### Change in volume per atom and substitution energy of point defects in crystals that contain antimony

This memo reports change in volume per atom and substitution energy for 10 point defects in crystals that contain antimony. All values come from PET-OMAD-S calculations in UPET.

```
crystal,crystal structure,defect,change in volume (%),substitution energy (eV)
AlGa3Sb2P2,Cm,"Se-doped, cell of 32 atoms",-1.0,-0.939
NiSb,NiAs type,"Ge-doped, cell of 32 atoms",-1.2,0.118
Hf4CoIr3Sb4,P-43m,"Sn-doped, cell of 24 atoms",0.1,0.264
InSb,Cmcm,"P-doped, cell of 24 atoms",-1.4,0.276
Al2In2Sb3As,R3m,"Cd-doped, cell of 32 atoms",-0.4,0.376
Al4BSbAs4,Cm,"Be-doped, cell of 30 atoms",-2.1,0.399
AlGa2Sb2As,P3m1,"Ge-doped, cell of 24 atoms",-1.8,0.578
AlIn4Sb4As,R3m,"Hg-doped, cell of 30 atoms",-0.3,0.693
PtSb,NiAs type,"Ga-doped, cell of 32 atoms",0.8,0.781
CaZn2Sb2,P-3m1,"Ag-doped, cell of 30 atoms",-1.6,3.090
```

Across the table, the substitution energy and the change in volume per atom vary without a clear connection.

All defects are neutral, and their energies refer to atoms exchanged with the pure elements.